**Surface energy and work function of films with (0001) faces**

The surface energy and work function shown for these 8 films with (0001) faces come from PBE calculations run in VASP 6.6.1.

```
crystal      crystal structure    film  surface energy (J/m²)  work function (eV)
In3Cd(0001)           P6_3/mmc   5.4 Å                    0.3               3.955
ScCd3(0001)           P6_3/mmc   4.9 Å                    0.7               3.979
Zr(0001)                   hcp   5.2 Å                    1.5               4.049
Zn(0001)                   hcp  14.8 Å                    0.3               4.088
TaGe2(0001)             P6_222   6.8 Å                    1.7               4.331
ScAu3(0001)           P6_3/mmc   9.6 Å                    1.0               4.365
Tc(0001)                   hcp  13.2 Å                    2.2               4.644
Ru(0001)                   hcp  17.2 Å                    2.7               4.970
```

As a rule, the work function is larger where the surface energy is higher, with some exceptions. ScCd3(0001) has a higher surface energy than Zn(0001) (0.7 J/m² against 0.3 J/m²). Its work function, at 3.979 eV, is nevertheless smaller than the 4.088 eV of Zn(0001).